# Crystals of space group C222 that contain oxygen and their calculated lattice parameter c and volume per atom

The following table reports calculated lattice parameter c and volume per atom for 7 crystals of space group C222 that contain oxygen. The calculations were made with PET-MAD-S 1.6+D3(BJ), and UPET 0.3.1 was used throughout.

```
crystal    c (Å)  volume per atom (Å³)
Y2TaNbO8    5.65                 14.61
HfSi2O6     5.96                 16.75
TiSi2O6     5.79                 15.49
ZrHf2TiO8   5.58                 13.38
Si2GeO6     5.64                 14.43
ZrTi3O8     5.43                 12.01
Si2SnO6     5.86                 16.06
```

The ranking by lattice parameter c coincides entirely with the ranking by volume per atom. Of the crystals listed, 4 contain silicon. Their mean volume per atom is 15.68 Å³, compared with 13.33 Å³ for the others. The volume per atom ranges from 12.01 Å³ for ZrTi3O8 to 16.75 Å³ for HfSi2O6.